Listed below are 7 sulfur-doped crystals with their change in volume per atom, maximum atomic spin moment, substitution energy and distance to the site's neighbours, each worked out in VASP with PBEsol.

```
crystal     crystal structure                     defect  change in volume (%)  max. spin moment of an atom (μB)  substitution energy (eV)  mean distance to neighbours (Å)
EuF2                 fluorite  S-doped, cell of 24 atoms                  4.32                             6.596                     2.725                            2.617
Rb2AgMoCl6              Fm-3m  S-doped, cell of 30 atoms                 -0.56                             2.377                     1.222                            2.331
LiF                 rock salt  S-doped, cell of 32 atoms                  8.70                             0.476                     7.469                            2.273
BC2N                     Pmm2  S-doped, cell of 32 atoms                  5.99                             0.244                     9.933                            1.882
NaAgBr2                  R-3m  S-doped, cell of 28 atoms                 -1.57                             0.198                     1.917                            2.699
Sr2BBrN2                 R-3m  S-doped, cell of 24 atoms                 -1.41                             0.168                     2.147                            3.077
CsAgBr2                  Cmcm  S-doped, cell of 32 atoms                 -1.23                             0.143                     1.517                            2.462
```

Of all the crystals in the table, S-doped Sr2BBrN2 has the largest distance to the site's neighbours at 3.077 Å, while S-doped BC2N has the smallest distance to the site's neighbours at 1.882 Å. As a rule of thumb, the change in volume per atom tends to be smaller where the distance to the site's neighbours is larger. There are exceptions. S-doped EuF2 goes against this: its distance to the site's neighbours is larger than that of S-doped Rb2AgMoCl6 (2.617 Å against 2.331 Å), yet its change in volume per atom is larger (4.32 % against -0.56 %). On average, the distance to the site's neighbours is 2.746 Å for the 3 crystals that contain bromine and 2.276 Å for the rest. We treat the defects as neutral, with energies given for exchange of atoms with the pure elements.